We calculated the formation energy and minimum optical phonon frequency of 7 crystals that contain gallium with RPBE. The calculations were run in VASP. The results are in the table.

<table>
<tr><th>crystal</th><th>formation energy (eV/atom)</th><th>min. optical phonon at Γ (cm⁻¹)</th></tr>
<tr><td>VGaC2 (P6_3mc)</td><td>0.3212</td><td>79</td></tr>
<tr><td>TaGaC2 (P6_3mc)</td><td>0.1882</td><td>67</td></tr>
<tr><td>GaAgSi (half-Heusler)</td><td>0.1723</td><td>101</td></tr>
<tr><td>GaAuSi (half-Heusler)</td><td>0.0679</td><td>74</td></tr>
<tr><td>LiGa2 (fluorite)</td><td>-0.0233</td><td>98</td></tr>
<tr><td>Ga2Au (antifluorite)</td><td>-0.2407</td><td>124</td></tr>
<tr><td>Ga2Pt (antifluorite)</td><td>-0.5715</td><td>146</td></tr>
</table>

The minimum optical phonon frequency and the formation energy tend to move in opposite directions. A crystal with a higher minimum optical phonon frequency usually has a lower formation energy. Compare VGaC2 with TaGaC2. The minimum optical phonon frequency is higher for VGaC2 (79 cm⁻¹) than for TaGaC2 (67 cm⁻¹). But the formation energy of VGaC2 (0.3212 eV/atom) is higher than that of TaGaC2 (0.1882 eV/atom). In the table, the formation energy ranges from -0.5715 eV/atom for Ga2Pt to 0.3212 eV/atom for VGaC2. So VGaC2 has the highest formation energy and Ga2Pt the lowest formation energy.